**The elastic constant C33 and elastic constant C12 of crystals that contain silicon from calculation**

The following table reports calculated values of the elastic constant C33 and elastic constant C12 for 18 crystals that contain silicon, obtained at the SevenNet-l3i5 level in SevenNet 0.13.0.

| crystal | structure | C33 (GPa) | C12 (GPa) |
|---|---|---|---|
| La2MnFeSi2 | P-4m2 | 74.4 | 32.7 |
| BaSc4Si3 | P4/mmm | 94.6 | 49.0 |
| Si3GeSn2 | P3m1 | 95.0 | 48.0 |
| TaSi7Ge4C4 | P3m1 | 173.6 | 83.2 |
| TiSi2GeSn2C2 | P3m1 | 178.0 | 60.4 |
| CoPtSi4 | P4/mmm | 198.5 | 111.7 |
| Ni2Pd2SiGe | P-6 | 205.7 | 147.6 |
| CoPtSi4 | R-3m | 210.9 | 123.3 |
| Zr5AlSiC3 | R3m | 217.2 | 91.9 |
| SiC | P3m1 | 237.2 | 224.3 |
| ThPt2Si2 | Fmmm | 248.3 | 98.4 |
| Mg4SiSnO8 | P3m1 | 281.7 | 80.4 |
| Co3PtSi3Ge | R3 | 293.1 | 169.5 |
| ZrSiC2 | P3m1 | 297.2 | 91.1 |
| NbMoSi3C5 | P3m1 | 302.7 | 102.6 |
| NbCrSi3C5 | P3m1 | 303.0 | 114.7 |
| ZnSiN2 | P3m1 | 341.8 | 141.2 |
| CoIrSi | P6_3/mmc | 457.7 | 256.9 |

On the whole, the elastic constant C12 and the elastic constant C33 rise together: where the elastic constant C12 is higher, the elastic constant C33 is usually higher too. A counterexample is provided by Ni2Pd2SiGe, whose elastic constant C12 is higher than that of ZrSiC2 (147.6 GPa against 91.1 GPa) while its elastic constant C33 is lower (205.7 GPa against 297.2 GPa). Averaged over the 4 crystals that contain cobalt, the elastic constant C12 is 165.3 GPa, while the other crystals average 97.5 GPa.

Calculations such as these say nothing about whether all of the crystals can be made, and some remain purely hypothetical.